In the following table, 13 crystals that contain germanium are compared by their minimum direct gaps. These values come from calculations with LDA in GPAW with local orbitals. A separate method, r2SCAN+rVV10, was used to relax the crystal structures before these calculations were made. The mean atomic mass is included for comparison. It is found from the formula rather than from the calculations.

```
crystal,minimum direct gap (eV),mean atomic mass (u)
GeBiSbTe4 (Pm),0.32,131
ScGe2BiTe5 (P3m1),0.72,115
InGeTe3 (P-31m),0.51,114
Ge2Bi2Se5 (P-3m1),0.37,106
GeSnTeSe (Pm),0.58,99
Sc4GeTe6S (P-3m1),0.75,88
Ge2Sb2Se5 (P-3m1),0.15,87
Ge4Se3S (Pm),0.88,70
In2Ge2S5 (P-3m1),0.69,59
PdGeS3 (C2/m),1.27,55
CdGeO2 (P4/nmm),1.67,54
GeS (Pnma),1.01,52
GeH (P-3m1),0.85,37
```

The minimum direct gap and the mean atomic mass tend to move in opposite directions, so a larger minimum direct gap usually comes with a lower mean atomic mass. ScGe2BiTe5 and Ge2Sb2Se5 go against this tendency. ScGe2BiTe5 has the larger minimum direct gap of the two (0.72 eV against 0.15 eV), but its mean atomic mass (115 u) is higher than that of Ge2Sb2Se5 (87 u). Of the crystals in the table, CdGeO2 has the largest minimum direct gap, at 1.67 eV, and Ge2Sb2Se5 has the smallest minimum direct gap, at 0.15 eV. The mean minimum direct gap is 0.49 eV for the 4 crystals that contain selenium and 0.87 eV for the others.